# Table of band gap and surface energy for films with (110) faces that contain tellurium

Calculations with PBEsol in VASP 6.6.1 gave band gap and surface energy for 17 films with (110) faces that contain tellurium. The table collects the results.

```
crystal         crystal structure    film  band gap (eV)  surface energy (J/m²)
LaTe(110)               rock salt   6.8 Å          0.000                   0.79
InTe(110)                    C2/m  12.4 Å          0.205                   0.24
GeBiTe2(110)                 P2/m  12.3 Å          0.000                   0.10
TiRuTe(110)          half-Heusler  10.7 Å          0.255                   1.52
GeSnTeSe(110)                P4mm  11.8 Å          0.564                   0.22
MgCdTe2(110)                I-42d   9.1 Å          1.975                   0.31
ZnCdTe2(110)                I-42d   6.7 Å          1.583                   0.32
TiWTe8(110)                  P422   9.1 Å          0.000                   0.25
CaTe(110)               rock salt  11.1 Å          1.223                   0.70
SrTe(110)               rock salt   7.0 Å          0.967                   0.69
MgTe(110)               rock salt  12.5 Å          0.537                   0.56
KNaLi2Te2(110)               Pmma   4.6 Å          2.136                   0.32
WSnTe2S2(110)                Imm2   5.4 Å          0.542                   0.29
GaAgTe2(110)                I-42d   4.5 Å          1.819                   0.28
PtSnTe4(110)                 Imma   8.5 Å          0.000                   0.32
Cr3Te4(110)                  C2/m   3.7 Å          0.000                   0.56
TaTe4(110)                 P4/mcc  13.8 Å          0.000                   0.29
```

Across this table, knowing the surface energy of a crystal says little about its band gap. Of the crystals in the table, TiRuTe(110) has the highest surface energy, at 1.52 J/m². The lowest surface energy belongs to GeBiTe2(110), at 0.10 J/m².